### Calculated volume per atom and minimum optical phonon frequency for crystals of two elements

The table below lists 12 crystals of two elements with their volume per atom and minimum optical phonon frequency, all of them calculated with MACE-MPA-0 in MACE 0.3.16.

```
crystal  structure  volume per atom (Å³)  min. optical phonon at Γ (cm⁻¹)
AuO2      fluorite                10.693                              311
CuO       P4_2/mmc                11.189                              142
Co2Cu         C2/m                11.299                              121
Mo3B          Cmcm                13.122                               91
MoP         I4_1md                13.819                              143
Pt2Si3    P6_3/mmc                16.036                               38
AlAg          Pmmn                16.750                               82
RuSe2       rutile                20.622                               15
Ge3Sn         Cmmm                22.099                               30
HgS2          Pa-3                22.938                               26
ZnTe      wurtzite                29.920                               42
K3Sb         Fm-3m                37.464                               65
```

On the whole, the higher the minimum optical phonon frequency, the smaller the volume per atom, as a rule rather than without fail. An exception is K3Sb: its minimum optical phonon frequency is higher than that of RuSe2 (65 cm⁻¹ against 15 cm⁻¹), yet its volume per atom is larger (37.464 Å³ against 20.622 Å³). If you run down the column, AuO2 has the highest minimum optical phonon frequency at 311 cm⁻¹, and RuSe2 has the lowest at 15 cm⁻¹.